Calculated maximum zone-centre phonon frequency without LO shift, Young's modulus and bulk modulus for crystals of space group Cm

Listed are 9 crystals of space group Cm. For each, maximum zone-centre phonon frequency without LO shift, Young's modulus and bulk modulus were calculated with PET-OMAD-S, using UPET.

| crystal | max. phonon at Γ, no LO shift (cm⁻¹) | Young's modulus (GPa) | bulk modulus (GPa) |
|---|---|---|---|
| Y3Sc4N7 | 634 | 324.4 | 177.32 |
| ZrNbV4 | 321 | 41.7 | 143.99 |
| Al2In4PN5 | 654 | 142.3 | 128.40 |
| GaB4As5 | 666 | 203.9 | 115.47 |
| BiSb3Te4S2 | 230 | 38.5 | 26.19 |
| HfMoAs4 | 279 | 189.8 | 123.46 |
| HfNb5C3N3 | 679 | 377.7 | 275.18 |
| SiGe3Sn2N8 | 862 | 346.9 | 210.17 |
| Sc3Al2InN6 | 709 | 151.2 | 152.29 |

In most cases, the higher the bulk modulus, the higher the Young's modulus. ZrNbV4 and GaB4As5 do not follow this tendency. The bulk modulus of ZrNbV4 is higher (143.99 GPa vs. 115.47 GPa), yet its Young's modulus is lower than that of GaB4As5 (41.7 GPa vs. 203.9 GPa).

The highest bulk modulus in the table is that of HfNb5C3N3 (275.18 GPa), the lowest that of BiSb3Te4S2 (26.19 GPa). Crystals that contain nitrogen (5 entries) have a mean bulk modulus of 188.67 GPa, the others one of 102.28 GPa.